## Transverse speed of sound and minimum optical phonon frequency of crystals that contain mercury

Calculated transverse speed of sound and minimum optical phonon frequency for 19 crystals that contain mercury. Method PET-OMat-S, program UPET. The mean atomic mass column comes from the formula, not from the calculations.

| crystal | structure | transverse speed of sound (km/s) | mean atomic mass (u) | min. optical phonon at Γ (cm⁻¹) |
|---|---|---|---|---|
| Hg5Te4Se | R3m | 1.38 | 159 | 17 |
| Hg5TeSe3S | Imm2 | 1.38 | 140 | 16 |
| Cd3Hg3Te5Se | P3m1 | 1.42 | 138 | 16 |
| Cd6HgTe7 | R3m | 1.49 | 126 | 15 |
| Hg3SeS2 | P3m1 | 1.50 | 124 | 23 |
| Zn2HgTe3 | P1 | 1.60 | 119 | 20 |
| Mg2CdHgTe4 | Cm | 1.53 | 109 | 24 |
| CdHg5S6 | C2 | 1.15 | 109 | 29 |
| HgPd2Se3 | P-3m1 | 1.38 | 108 | 51 |
| CdHg4S5 | P3m1 | 1.56 | 108 | 13 |
| Zn3HgTe2SeS | Cm | 1.89 | 95 | 23 |
| HgSnN2 | P3m1 | 2.00 | 87 | 48 |
| Mn2HgSi | P4/mmm | 2.00 | 85 | 75 |
| BeHg3O4 | I-42m | 1.36 | 84 | 31 |
| Mg2HgSe2S | I-4m2 | 1.92 | 73 | 35 |
| MgHgS2 | P4/mmm | 2.30 | 72 | 65 |
| Zn2Cd3HgS6 | Cm | 2.05 | 72 | 28 |
| Zn5HgS6 | Pm | 2.52 | 60 | 32 |
| Mg3HgS4 | P3m1 | 2.30 | 50 | 35 |

Where the transverse speed of sound is higher, the mean atomic mass is mostly lower. Zn2HgTe3 and BeHg3O4 go against the trend. Transverse speed of sound: 1.60 km/s and 1.36 km/s. Mean atomic mass: 119 u and 84 u, so the mean atomic mass of Zn2HgTe3 is higher. The 4 crystals that contain zinc average 2.02 km/s in transverse speed of sound. The others average 1.64 km/s.